The work function, surface energy and mean nearest-neighbour distance of films that contain nitrogen, calculated

This table holds work function, surface energy and mean nearest-neighbour distance of 10 films that contain nitrogen, all worked out by calculation in VASP 6.6.1 with PBEsol.

| crystal | crystal structure | film | work function (eV) | surface energy (J/m²) | mean nearest-neighbour distance (Å) |
|---|---|---|---|---|---|
| CaN2(100) | I4/mmm | 7.1 Å | 2.54 | 0.6 | 1.61 |
| Ta2Nb2CN3(010) | C2/m | 4.5 Å | 4.13 | 3.1 | 2.02 |
| Ti5MoN6(100) | C2/m | 4.5 Å | 3.38 | 3.0 | 2.04 |
| Al2PN(10-10) | R-3m | 4.5 Å | 4.42 | 1.1 | 2.06 |
| TaNbN(100) | P4/nmm | 6.2 Å | 3.70 | 2.7 | 2.10 |
| ZrTaN2(10-10) | P-3m1 | 5.2 Å | 3.97 | 1.9 | 2.11 |
| Nb2CN(010) | Pmmn | 4.4 Å | 3.41 | 1.6 | 2.14 |
| ZrMo2N3(010) | Cmc2_1 | 15.0 Å | 4.09 | 1.9 | 2.14 |
| Sc3In2N5(100) | C2/m | 18.4 Å | 5.11 | 2.5 | 2.19 |
| ZrHf3CN(010) | Amm2 | 11.3 Å | 3.46 | 2.3 | 2.22 |

- At the top of the range in surface energy stands Ta2Nb2CN3(010), with 3.1 J/m². At the bottom stands CaN2(100), with 0.6 J/m².
- No clear pattern links the surface energy to the work function among these crystals.
- The work function hardly differs between Ta2Nb2CN3(010) and ZrMo2N3(010), 4.13 eV and 4.09 eV. Their surface energy does: 3.1 J/m² and 1.9 J/m².
- Mean surface energy: 2.6 J/m² for the 3 crystals that contain tantalum, 1.9 J/m² for the rest.